Calculations with HSE06@PBE, performed in GPAW 26.7.0, yield the electron affinity, band gap and ionisation energy of the 11 films that contain oxygen listed below. The geometries on which these values rest were obtained by relaxation with PBE.

| crystal | crystal structure | film | electron affinity (eV) | band gap (eV) | ionisation energy (eV) |
|---|---|---|---|---|---|
| ZnSn2O5(001) | Cmcm | 15.6 Å | 5.71 | 2.212 | 7.920 |
| Hf2S3O(001) | P2_1 | 19.7 Å | 3.33 | 2.411 | 5.741 |
| HfGeO4(100) | Cmmm | 16.5 Å | 6.51 | 2.561 | 9.069 |
| GeSnO4(001) | I4_1/a | 8.2 Å | 6.64 | 2.599 | 9.240 |
| BaO(110) | rock salt | 11.9 Å | 0.99 | 2.837 | 3.828 |
| Mg2ZnO3(001) | Immm | 18.1 Å | 2.69 | 3.111 | 5.797 |
| ZrHf3O8(010) | Immm | 10.3 Å | 3.66 | 4.547 | 8.206 |
| YTaO4(100) | P2_1 | 5.2 Å | 3.23 | 4.677 | 7.911 |
| Al2O3(11-20) | R3m | 7.6 Å | 3.18 | 4.862 | 8.047 |
| ZrHfO4(010) | Pmmn | 3.6 Å | 1.87 | 5.536 | 7.407 |
| RbClO3(11-20) | R3m | 9.1 Å | 0.86 | 6.539 | 7.399 |

Crystals with a larger electron affinity tend to have a smaller band gap. A counterexample is provided by YTaO4(100) and BaO(110). The electron affinity is 3.23 eV for YTaO4(100) and 0.99 eV for BaO(110), so that of YTaO4(100) is larger. The band gap is 4.677 eV for YTaO4(100) and 2.837 eV for BaO(110), so that of YTaO4(100) is larger. The band gap ranges from 2.212 eV for ZnSn2O5(001) to 6.539 eV for RbClO3(11-20).